# The volume per atom and density of states near the Fermi level of crystals that contain silicon from calculation

The table below collects the volume per atom and density of states near the Fermi level of 7 crystals that contain silicon, all of which were calculated at the vdW-DF-cx level with SIESTA.

```
crystal     structure  volume per atom (Å³)  DOS within 0.2 eV of the Fermi level (states/eV per atom)
CoNi2PtSi4         Pm                  12.8                                                       0.28
NiPtSi2        Pmn2_1                  13.7                                                       0.28
CoRuSi4          R-3m                  13.9                                                       0.34
ZrHf2NbSi4       Pmmm                  17.1                                                       0.51
HfTiTa2Si4        R3m                  17.2                                                       0.59
NaSi        rock salt                  25.3                                                       0.76
SiGePb2          C2/m                  31.2                                                       0.38
```

In most of these crystals a higher density of states near the Fermi level is matched by a larger volume per atom, although this holds as a tendency rather than a rule. A counterexample is provided by HfTiTa2Si4, whose density of states near the Fermi level is higher than that of SiGePb2 (0.59 states/eV per atom against 0.38 states/eV per atom) while its volume per atom is smaller (17.2 Å³ against 31.2 Å³).